Memo on Drude plasma energy, formation energy and product of resistivity and mean free path of crystals that contain indium

Below are the Drude plasma energy, formation energy and product of resistivity and mean free path for 8 crystals that contain indium. All values come from r2SCAN calculations that I ran in the unnamed code.

| crystal | Drude plasma energy (eV) | formation energy (eV/atom) | resistivity × mean free path (×10⁻¹⁶ Ω m²) |
|---|---|---|---|
| In3Pt2 (P-3m1) | 5.38 | -0.5998 | 18.628 |
| In2Ni3Sn (P6/mmm) | 5.08 | -0.2154 | 11.876 |
| InCuPd2 (P-6m2) | 5.74 | -0.1641 | 11.420 |
| In2Au2SnSb (P-4m2) | 6.10 | -0.1332 | 13.417 |
| InCuAu2 (P4/mmm) | 8.50 | -0.0979 | 9.036 |
| InCu2 (cubic Laves) | 6.49 | -0.0339 | 12.343 |
| In2Cu (I4/mcm) | 9.06 | -0.0268 | 8.308 |
| InCuAg2 (P-6m2) | 7.59 | 0.1366 | 10.615 |

Sorting the table by formation energy puts most crystals in a similar order by Drude plasma energy, so a higher formation energy usually means a higher Drude plasma energy. I find that In2Ni3Sn and In3Pt2 break the tendency. In2Ni3Sn has the higher formation energy (-0.2154 eV/atom to -0.5998 eV/atom), while its Drude plasma energy, 5.08 eV, is lower than that of In3Pt2, 5.38 eV. Taking only the 5 crystals that contain copper, I get a mean formation energy of -0.0372 eV/atom, compared with -0.3161 eV/atom for all other entries.